Calculated shear modulus, longitudinal speed of sound, mean nearest-neighbour distance and formation energy of crystals that contain potassium

For 11 crystals that contain potassium, the shear modulus, longitudinal speed of sound, mean nearest-neighbour distance and formation energy were calculated with PET-MAD-S 1.6. The calculations were run in UPET, and the results are collected in the table.

| crystal | structure | shear modulus (GPa) | longitudinal speed of sound (km/s) | mean nearest-neighbour distance (Å) | formation energy (eV/atom) |
|---|---|---|---|---|---|
| CsKSnCl6 | F-43m | 7 | 2.661 | 2.7128 | −1.7613 |
| K4Se3S3 | P1 | 9 | 3.225 | 2.6009 | −0.9615 |
| KNaPdH4 | I-4m2 | 9 | 3.527 | 1.9465 | −0.2866 |
| Rb2KAu3Sb2 | R-3m | 6 | 2.125 | 3.0634 | −0.5257 |
| KSnP | P6_3mc | 20 | 4.024 | 2.8319 | −0.4723 |
| RbKCd2F6 | Fm-3m | 26 | 4.688 | 2.3780 | −2.7209 |
| KSn3P3 | Pnma | 14 | 3.148 | 2.6591 | −0.2663 |
| K3AuSi3Ge | Pmn2_1 | 10 | 3.355 | 2.7569 | −0.2130 |
| K2MgZnF6 | Fm-3m | 45 | 6.264 | 2.1567 | −3.2320 |
| KLi3Tl2I3Br3 | Cm | 8 | 2.509 | 3.0048 | −1.4520 |
| CsKPdF6 | F-43m | 6 | 2.628 | 2.1769 | −2.3426 |

Among the listed crystals, the longitudinal speed of sound is highest for K2MgZnF6, at 6.264 km/s, and lowest for Rb2KAu3Sb2, at 2.125 km/s. Crystals with a higher longitudinal speed of sound tend to have a higher shear modulus as well. An exception is found for KNaPdH4 and KSn3P3: the longitudinal speed of sound of KNaPdH4 is higher (3.527 km/s against 3.148 km/s), yet its shear modulus is lower (9 GPa against 14 GPa). The 3 crystals that contain fluorine have a mean longitudinal speed of sound of 4.527 km/s, the others one of 3.072 km/s.